Computed minimum direct gaps across crystals that contain oxygen

This table gives the minimum direct gaps of 7 crystals that contain oxygen as calculated with LDA in Quantum ESPRESSO 7.5. Before these calculations, the crystal structures had been relaxed with r2SCAN. The column of mean atomic mass comes from the formula, not from the calculations.

```
crystal    structure  mean atomic mass (u)  minimum direct gap (eV)
BaTiO3          Amm2                 46.64                    2.639
LiGaO2      I4_1/amd                 27.17                    3.770
MgZn2O3         Imm2                 33.84                    1.457
In2Ge2O7        C2/m                 44.26                    1.954
NaMoO3F       P2_1/m                 30.99                    3.241
BaTi2PbO6       P4mm                 53.63                    2.139
BaZr2PbO6       P4mm                 62.30                    3.392
```

The mean atomic mass and the minimum direct gap show no clear relation in this table. In the minimum direct gap column, the top value is found for LiGaO2 and the bottom value for MgZn2O3, 3.770 eV and 1.457 eV respectively.